**Crystals that contain oxygen compared by minimum direct gaps**

Here we collect calculated minimum direct gaps for 14 crystals that contain oxygen. The calculations used PBEsol+D3 and were run in GPAW 26.7.0. We took the structures as relaxed with r2SCAN+D3(BJ) and did not relax them again. The mean atomic mass in the table is not a result of the calculations. It follows directly from the formula.

\begin{tabular}{lrr}
\hline
crystal & mean atomic mass (u) & minimum direct gap (eV) \\
\hline
ZnSnO2 (P2\_1/m) & 54 & 1.5 \\
ZnSnO2 (P4mm) & 54 & 1.8 \\
ZnCdH4O4 (P2/m) & 25 & 1.9 \\
H2C11OF4 (P-1) & 13 & 2.0 \\
BiBrO (P4/nmm) & 102 & 2.2 \\
MgSnO2 (P2\_1/m) & 44 & 2.3 \\
BiBrO (Pnma) & 102 & 2.8 \\
H16C11O2 (P-1) & 6 & 2.9 \\
Ge2H2O3 (R-3) & 28 & 4.5 \\
AlHO2 (Cmc2\_1) & 15 & 5.5 \\
H2O (P4\_2nm) & 6 & 5.6 \\
H2O (I4\_1/amd) & 6 & 5.8 \\
H2O (C222\_1) & 6 & 6.0 \\
H2O (Cmc2\_1) & 6 & 6.3 \\
\hline
\end{tabular}

Looking at the minimum direct gap column, the largest value is 6.3 eV for H2O (Cmc2_1) and the smallest is 1.5 eV for ZnSnO2 (P2_1/m). Crystals with a larger minimum direct gap mostly have a lower mean atomic mass, though this is a tendency and not a strict rule. BiBrO (Pnma) and ZnCdH4O4 go against this trend. BiBrO (Pnma) has the larger minimum direct gap of the two (2.8 eV against 1.9 eV), yet its mean atomic mass (102 u) is higher than that of ZnCdH4O4 (25 u). Of the crystals in the table, 3 contain zinc. Their mean minimum direct gap is 1.7 eV, while the others average 4.2 eV.